# Calculated lattice parameter b, density and band gap for crystals of space group Pm that contain selenium

Here are 12 crystals of space group Pm that contain selenium. For each one we give the lattice parameter b, density and band gap, calculated with r2SCAN in the unnamed plane-wave code.

| crystal | b (Å) | density (g/cm³) | band gap (eV) |
|---|---|---|---|
| TaNbW2Se8 | 3.40 | 8.366 | 0.000 |
| PtPb3Te2Se2 | 4.67 | 8.304 | 0.187 |
| Fe2Te3Se | 3.82 | 7.915 | 0.358 |
| Fe2TeSe3 | 3.67 | 7.457 | 0.490 |
| CuPb3Te2Se2 | 4.42 | 7.400 | 0.000 |
| Zn2Hg2TeSe3 | 4.23 | 6.790 | 0.000 |
| BaCdSeO | 3.90 | 5.937 | 0.741 |
| Ba4ZnCd3Se4O4 | 3.89 | 5.747 | 0.983 |
| Mg2Hg2TeSe2S | 4.34 | 5.597 | 0.432 |
| Zn4Te3Se | 4.24 | 5.545 | 1.332 |
| Mg2ZnCdSe4 | 4.18 | 4.329 | 2.149 |
| Sr2SeSO6 | 5.36 | 4.313 | 4.338 |

Compare the band gap with the density. On the whole, a larger band gap comes with a lower density. The tendency does not always hold. For Fe2Te3Se the band gap is 0.358 eV, for Zn2Hg2TeSe3 it is 0.000 eV. The density of Fe2Te3Se is 7.915 g/cm³, which is higher than the 6.790 g/cm³ of Zn2Hg2TeSe3. Compare PtPb3Te2Se2 with CuPb3Te2Se2 as well. For PtPb3Te2Se2, the band gap is larger: 0.187 eV against 0.000 eV. The density of PtPb3Te2Se2 is higher all the same, with 8.304 g/cm³ against 7.400 g/cm³. The mean band gap is 2.021 eV for the 3 crystals that contain oxygen. It is 0.550 eV for all the others.